The entropy at 298 K, bulk modulus and volume per atom given below for 10 crystals of three elements come from calculations with PBEsol in Quantum ESPRESSO.

```
crystal   structure  entropy at 298 K (J/(K·mol of atoms))  bulk modulus (GPa)  volume per atom (Å³)
BNO4            I-4                                   8.32              121.71                  8.04
Hf2VB6         R-3m                                  13.25              267.78                  9.14
NbAlRu2      P4/mmm                                  26.94              240.11                 14.36
InB3As4       P-43m                                  22.78              103.93                 16.95
Ca4TeS3       Pm-3m                                  32.58               53.72                 24.74
KZnAs      P6_3/mmc                                  39.21               35.40                 25.70
RbLiSe       P4/nmm                                  37.78               23.71                 25.74
In2CdSe4        I-4                                  41.67               29.83                 28.04
Ca4Te3Se      Pm-3m                                  39.82               42.77                 29.78
Na4I3Br       Pm-3m                                  48.77               17.80                 31.39
```

Hf2VB6 stands out with the highest bulk modulus, 267.78 GPa, whereas the lowest value, 17.80 GPa, is found for Na4I3Br. There is a general tendency for the volume per atom to be smaller where the bulk modulus is higher. Ca4Te3Se and RbLiSe run against this tendency. Although the bulk modulus of Ca4Te3Se is higher, 42.77 GPa as against 23.71 GPa, its volume per atom (29.78 Å³) is larger than that of RbLiSe (25.74 Å³). Taken as a group, the 3 crystals that contain boron average 164.47 GPa in bulk modulus, against 63.33 GPa for all other entries.